The density, volume per atom and formation energy in this table belong to 9 crystals that contain titanium and result from calculations with PBEsol in VASP. The mean atomic mass is not a result of the calculations. It follows directly from the formula.

```
crystal            density (g/cm³)  volume per atom (Å³)  formation energy (eV/atom)  mean atomic mass (u)
BaSrTi2O6 (Cm)               5.606                  12.3                      -3.251                    42
ZrTiMo4N6 (P-3m1)            8.344                  10.1                      -0.956                    51
Zr2TiPb3O9 (P3m1)            8.036                  13.7                      -2.512                    66
TiW3C2 (P6_3/mmc)           13.741                  12.6                       0.102                   104
TiNbNO3 (P2_1)               5.549                  10.1                      -2.500                    34
HfTi3C2N2 (Pmm2)             7.601                  10.2                      -1.473                    47
HfTiMo2N2 (Pm)               9.896                  12.5                      -1.026                    74
Hf2Ti2ZnAu (Cm)             11.182                  17.7                      -0.292                   119
TiCu2O4 (spinel)             5.461                  10.4                      -1.552                    34
```

Of all entries, TiW3C2 shows the highest density (13.741 g/cm³) and TiCu2O4 the lowest (5.461 g/cm³). As the mean atomic mass rises, the density tends to rise too.

Zr2TiPb3O9 does not fit this tendency: its mean atomic mass is higher than that of ZrTiMo4N6 (66 u against 51 u), yet its density is lower, 8.036 g/cm³ against 8.344 g/cm³. Although the atoms of Zr2TiPb3O9 are heavier, it is the less dense of the two, because they take up more room: 13.7 Å³ per atom against 10.1 Å³ for ZrTiMo4N6. Split the table into the 4 crystals that contain oxygen and the rest. The mean density is 6.163 g/cm³ in the first group and 10.153 g/cm³ in the second.